### Calculated minimum direct gap and mean nearest-neighbour distance of crystals of space group R3m

Calculations with vdW-DF in SIESTA 5.4.2 provide the minimum direct gap and mean nearest-neighbour distance of 7 crystals of space group R3m, which are set out in the table below. Whereas the other quantities were calculated, the mean atomic mass is obtained directly from the formula of each crystal.

| crystal | minimum direct gap (eV) | mean atomic mass (u) | mean nearest-neighbour distance (Å) |
|---|---|---|---|
| Al2O3 | 4.19 | 20 | 1.8959 |
| ZnSiN2 | 0.66 | 30 | 1.8084 |
| NaBS2 | 0.45 | 24 | 2.0929 |
| Mg2ZnCdO4 | 1.46 | 36 | 2.2034 |
| Sc4In3N7 | 1.36 | 44 | 2.3131 |
| LiBS2 | 0.93 | 20 | 2.0084 |
| ScAlGa2N4 | 1.95 | 33 | 2.1536 |

Of all the crystals listed, Sc4In3N7 shows the largest mean nearest-neighbour distance (2.3131 Å), while the smallest mean nearest-neighbour distance belongs to ZnSiN2 (1.8084 Å). There is a general tendency for the mean atomic mass to increase along with the mean nearest-neighbour distance: a larger mean nearest-neighbour distance usually goes together with a higher mean atomic mass. LiBS2 runs against this tendency: its mean nearest-neighbour distance of 2.0084 Å is larger than that of ZnSiN2 (1.8084 Å), yet its mean atomic mass, 20 u, is lower than the 30 u found for ZnSiN2.